Computed maximum shift of a host atom and density of states near the Fermi level across point defects in crystals that contain selenium

For 6 point defects in crystals that contain selenium, the maximum shift of a host atom and density of states near the Fermi level were calculated in VASP at the PBEsol level and are listed below.

| crystal | crystal structure | defect | max. shift of a host atom (Å) | DOS within 0.4 eV of the Fermi level (states/eV per atom) |
|---|---|---|---|---|
| NiSe2 | Pa-3 | Ni-on-Se antisite, cell of 24 atoms | 0.3 | 0.690 |
| PdTeSe | P3m1 | Te-on-Pd antisite, cell of 27 atoms | 0.3 | 0.422 |
| GeSb2Se4 | R-3m | Se interstitial, cell of 29 atoms | 0.8 | 0.429 |
| KCu4Se3 | P4/mmm | N interstitial, cell of 33 atoms | 0.9 | 0.387 |
| YSe | rock salt | Y interstitial, cell of 33 atoms | 0.9 | 0.501 |
| PdSbSe | P2_13 | C interstitial, cell of 25 atoms | 1.0 | 0.430 |

There is no evident trend linking density of states near the Fermi level to maximum shift of a host atom in the data below.